## Volume per atom and density for crystals of space group P6_3/mmc: calculated values

Here we have 12 crystals of space group P6_3/mmc. Their volume per atom and density were computed with r2SCAN, using VASP. The mean atomic mass column is not a result of the calculations but follows from the formula.

| crystal | mean atomic mass (u) | volume per atom (Å³) | density (g/cm³) |
|---|---|---|---|
| MgAl3 | 26.31 | 17.22 | 2.537 |
| Ti2CS | 34.95 | 12.50 | 4.644 |
| Al5Co2 | 36.11 | 13.44 | 4.462 |
| Ti2GaSi | 48.39 | 17.15 | 4.684 |
| CaHfO3 | 53.31 | 13.99 | 6.330 |
| Nb4SiC3 | 54.47 | 12.56 | 7.199 |
| Sn2SN2 | 59.50 | 14.99 | 6.592 |
| Zr2Al | 69.81 | 20.55 | 5.641 |
| ScTlS2 | 78.36 | 23.25 | 5.596 |
| Nb2SbC | 79.90 | 15.96 | 8.313 |
| Cs2Se | 114.93 | 41.99 | 4.545 |
| HgS | 116.33 | 26.10 | 7.401 |

For the volume per atom, the extremes are Cs2Se (41.99 Å³) and Ti2CS (12.50 Å³). If you compare crystals two at a time, the one with the larger volume per atom mostly also has the higher mean atomic mass. Look at MgAl3 and Nb4SiC3 to see that the rule is not strict: MgAl3 has a larger volume per atom (17.22 Å³ against 12.56 Å³), but a lower mean atomic mass (26.31 u against 54.47 u). A mean volume per atom of 13.67 Å³ holds for the 3 crystals that contain carbon, while the rest average 20.96 Å³.